**Crystals that contain germanium: calculated effective hole mass and band gap**

For 6 crystals that contain germanium, effective hole mass and band gap were computed using LDA in FLEUR MaX-R8.1, and the results are collected below. Relaxation of the structures was done separately, with r2SCAN, before the runs listed here.

| crystal | structure | hole mass (mₑ) | band gap (eV) |
|---|---|---|---|
| HfGeO4 | Cmmm | 1.7 | 1.54 |
| Sr2SiGeO6 | P4/mmm | 0.9 | 1.11 |
| Ge3TeSeS | P3m1 | 0.4 | 0.42 |
| GeSnO4 | Cmmm | 1.3 | 0.97 |
| SiGeSn2O8 | Immm | 1.3 | 1.47 |
| Ba3GeSe4 | P4/mmm | 0.6 | 1.13 |

At 1.7 mₑ, the effective hole mass of HfGeO4 is the largest in the set, while Ge3TeSeS sits at the bottom with 0.4 mₑ. Sorting by band gap puts the crystals roughly, but not strictly, in order of rising effective hole mass. Ba3GeSe4 and GeSnO4 go against this: Ba3GeSe4 has the larger band gap (1.13 eV against 0.97 eV), yet its effective hole mass is smaller, 0.6 mₑ against 1.3 mₑ.

Band gaps calculated with LDA are usually smaller than measured ones.